Table of band gap, ionisation energy and electron affinity for films that contain arsenic

I calculated the band gap, ionisation energy and electron affinity for 13 films that contain arsenic with LDA, using CP2K 2026.2, and list the results below. Structural relaxation was done separately, with PBEsol, before these runs.

```
crystal,crystal structure,film,band gap (eV),ionisation energy (eV),electron affinity (eV)
Al3AsP2(11-20),P3m1,5.9 Å,0.27,5.56,5.3
GaInAsN(11-20),P3m1,5.6 Å,0.39,5.31,4.9
AlIn2Sb2As(11-20),P3m1,6.6 Å,0.23,4.99,4.8
InAs(110),zinc blende,6.5 Å,0.34,5.00,4.7
Na3AsS4(001),I-43m,14.0 Å,1.49,5.95,4.5
Al5As4P(100),I-4,17.8 Å,0.42,4.87,4.4
Al2GaAs3(100),I-4m2,8.0 Å,1.06,5.29,4.2
GaAs(10-10),wurtzite,13.9 Å,0.70,4.92,4.2
Ga5As4P(11-20),R3m,7.9 Å,0.95,5.08,4.1
GaIn2As3(100),I-4m2,4.2 Å,1.09,5.13,4.0
AlInAsP(11-20),R3m,4.1 Å,1.83,5.69,3.9
In5SbAs4(11-20),R3m,4.4 Å,1.36,5.14,3.8
AlGaAsN(11-20),P3m1,3.5 Å,2.13,5.43,3.3
```

The band gap is largest for AlGaAsN(11-20) and smallest for AlIn2Sb2As(11-20). Crystals with a larger electron affinity mostly have a smaller band gap. Na3AsS4(001) goes against this. Its electron affinity is larger than that of Ga5As4P(11-20) (4.5 eV against 4.1 eV), yet its band gap is larger (1.49 eV against 0.95 eV).